# Point defects in crystals that contain oxygen: maximum gap near the Fermi level and defect formation energy

This section reports the maximum gap near the Fermi level and defect formation energy of 11 point defects in crystals that contain oxygen. The values were computed at the r2SCAN level using GPAW 26.7.0.

```
crystal,crystal structure,defect,max. gap near the Fermi level (eV),defect formation energy (eV)
BiAsO4,P2_1/c,"H interstitial, cell of 25 atoms",1.5,0.871
MgAlInO4,Imma,"O interstitial, cell of 29 atoms",3.3,1.278
TiO2,P4_2/mnm,"O interstitial, cell of 25 atoms",2.5,2.102
Sr2PdO3,Immm,"Sr interstitial, cell of 31 atoms",0.6,2.532
Ta2O5,Cmmm,"Ta interstitial, cell of 29 atoms",2.1,3.071
SrSiO3,cubic perovskite,"O interstitial, cell of 41 atoms",4.3,3.375
LuYTa2O8,C2,"Lu interstitial, cell of 25 atoms",3.0,3.686
Si2GeSnO8,Pm,"O vacancy (site 7 of 8), cell of 47 atoms",3.4,3.723
HfSn3O8,Pmmm,"O vacancy (site 2 of 4), cell of 23 atoms",1.3,4.749
SiGeO4,Cmmm,"O vacancy (next to 1 Ge and 2 Si), cell of 23 atoms",3.8,5.045
Mg2Sn3O8,P6_3mc,"Mg vacancy (4-fold site), cell of 25 atoms",2.0,9.043
```

The maximum gap near the Fermi level and the defect formation energy appear to vary independently of each other within this set. Each defect is neutral. The atoms added or removed are exchanged with the pure elements, and the energies refer to this.